# Volume per atom, density and formation energy of crystals of space group I-4m2 that contain tellurium

The table below lists volume per atom, density and formation energy for 10 crystals of space group I-4m2 that contain tellurium, calculated with MACE-MPA-0 in MACE.

| crystal | volume per atom (Å³) | density (g/cm³) | formation energy (eV/atom) |
|---|---|---|---|
| SnBiSbTe4 | 35.09 | 6.5 | -0.14 |
| PbSb2Te4 | 35.02 | 6.5 | -0.13 |
| GeBi2Te4 | 33.89 | 7.0 | -0.11 |
| Zn4CdTe5 | 31.14 | 5.4 | -0.49 |
| SnBi2Te2S2 | 30.56 | 6.6 | -0.15 |
| Mg3Te2S | 30.46 | 3.3 | -1.04 |
| Sc2GeTe4 | 29.62 | 5.4 | -0.83 |
| Zn3Te2S | 26.56 | 5.0 | -0.55 |
| Sc2GeTe2S2 | 25.12 | 4.6 | -0.94 |
| ZrTeO | 22.07 | 5.9 | -1.22 |

The density ranges from 3.3 g/cm³ for Mg3Te2S to 7.0 g/cm³ for GeBi2Te4. As a tendency, the crystals whose formation energy is higher also show a higher density. An exception is found in Zn3Te2S and ZrTeO: the formation energy of Zn3Te2S is higher (-0.55 eV/atom against -1.22 eV/atom), but its density of 5.0 g/cm³ is lower than the 5.9 g/cm³ of ZrTeO. The mean density is 6.7 g/cm³ among the 3 crystals that contain bismuth and 5.2 g/cm³ among the remainder.